Lattice parameter a, Poisson's ratio and bulk modulus for crystals of space group P6/mmm

The data set covers 6 crystals of space group P6/mmm. Their lattice parameter a, Poisson's ratio and bulk modulus are computed values, from WC calculations run in SIESTA 5.4.2. The column giving mean atomic mass is obtained from each formula and is not an outcome of the calculations.

```
crystal	a (Å)	mean atomic mass (u)	Poisson's ratio	bulk modulus (GPa)
ScNbB4	3.0941	30	0.1290	247.9
Li2Zn	4.4394	26	0.2355	36.2
Li2Pt	4.1891	70	0.3045	75.2
Li2Ag	4.4165	41	0.3046	39.9
MgCu2	4.2099	50	0.3071	95.4
LaCu2	4.2660	89	0.3569	82.5
```

Across the set, bulk modulus ranges from 36.2 GPa for Li2Zn to 247.9 GPa for ScNbB4. Sorting the table by lattice parameter a shows that the bulk modulus is mostly lower where the lattice parameter a is larger, though not in every case. The trend does not hold for MgCu2 and Li2Pt. Although MgCu2 has the larger lattice parameter a of the two (4.2099 Å versus 4.1891 Å), its bulk modulus of 95.4 GPa is higher than that of Li2Pt (75.2 GPa). Of the crystals in the table, 3 contain lithium. Their mean bulk modulus is 50.4 GPa, whereas the others average 141.9 GPa.